# Change in volume per atom, substitution energy and distance to the site's neighbours in a set of point defects in crystals that contain nickel

The following table gives the change in volume per atom, substitution energy and distance to the site's neighbours for 16 point defects in crystals that contain nickel. The values are results of SevenNet-l3i5 calculations run in SevenNet 0.13.0.

| crystal | crystal structure | defect | change in volume (%) | substitution energy (eV) | mean distance to neighbours (Å) |
|---|---|---|---|---|---|
| Ni4CuAuSn2 | R-3m | Fe-doped, cell of 32 atoms | 0.13 | 0.772 | 2.83 |
| Ni2AuSn | P4/mmm | Cd-doped, cell of 32 atoms | −0.11 | 0.179 | 2.81 |
| NiAg | R-3m | In-doped, cell of 32 atoms | 0.47 | −0.742 | 2.76 |
| Li2InNi | F-43m | Ag-doped, cell of 32 atoms | 0.81 | 0.090 | 2.73 |
| Ni2Pd | I4/mmm | Au-doped, cell of 27 atoms | 2.01 | 0.213 | 2.71 |
| RbNiCl3 | P6_3/mmc | Sb-doped, cell of 30 atoms | 5.73 | −0.671 | 2.64 |
| Al4Ni3Cu | P4/mmm | Li-doped, cell of 32 atoms | 1.23 | 0.827 | 2.62 |
| CrNiAs | P-62m | Pb-doped, cell of 27 atoms | 1.88 | 1.936 | 2.57 |
| Ni2PdPtSi4 | Pm | Co-doped, cell of 32 atoms | −1.68 | 0.278 | 2.51 |
| MgGaNi2 | Heusler | Mn-doped, cell of 32 atoms | −0.36 | 0.186 | 2.46 |
| MgNi4S8 | R-3m | Zn-doped, cell of 26 atoms | 3.22 | −0.506 | 2.44 |
| CoNiSi4 | R-3m | Cu-doped, cell of 24 atoms | 1.79 | 1.904 | 2.43 |
| NiSi2 | fluorite | Ga-doped, cell of 24 atoms | 0.55 | −0.142 | 2.41 |
| Co2NiSi6 | P-3m1 | Ge-doped, cell of 36 atoms | 0.63 | 0.677 | 2.37 |
| NiPS | P2_13 | Se-doped, cell of 24 atoms | 1.26 | 0.183 | 2.36 |
| CoNi3Si8 | P4/mmm | Fe-doped, cell of 48 atoms | −0.44 | −0.629 | 2.34 |

Among the entries, Sb-doped RbNiCl3 has the largest change in volume per atom, at 5.73 %, and Co-doped Ni2PdPtSi4 has the smallest change in volume per atom, at −1.68 %. No clear relation between substitution energy and change in volume per atom can be seen in this table.